**Single layers that contain tellurium: ionisation energy and electron affinity**

Calculated with LDA in VASP 6.6.1, the ionisation energy and electron affinity of 8 single layers that contain tellurium are summarized in the following table. The crystal structures used here had previously been relaxed with PBEsol.

<table>
<tr><th>crystal</th><th>ionisation energy (eV)</th><th>electron affinity (eV)</th></tr>
<tr><td>ScBiTe2Se</td><td>5.6</td><td>4.941</td></tr>
<tr><td>BiSbTe2Se</td><td>5.3</td><td>4.694</td></tr>
<tr><td>MoTeSe</td><td>5.3</td><td>3.906</td></tr>
<tr><td>BiAsTe2Se</td><td>5.2</td><td>4.793</td></tr>
<tr><td>GaTe</td><td>5.2</td><td>3.793</td></tr>
<tr><td>WTeSe</td><td>5.1</td><td>3.670</td></tr>
<tr><td>MnBiSbTe4</td><td>4.6</td><td>4.545</td></tr>
<tr><td>Sn2TeSe</td><td>4.2</td><td>3.744</td></tr>
</table>

Of all entries, ScBiTe2Se has the highest ionisation energy (5.6 eV) and Sn2TeSe the lowest (4.2 eV). Crystals with a larger electron affinity tend to have a higher ionisation energy as well. One departure from this trend involves BiAsTe2Se and MoTeSe: although the electron affinity of BiAsTe2Se is larger (4.793 eV versus 3.906 eV), its ionisation energy, 5.2 eV, is lower than that of MoTeSe, 5.3 eV.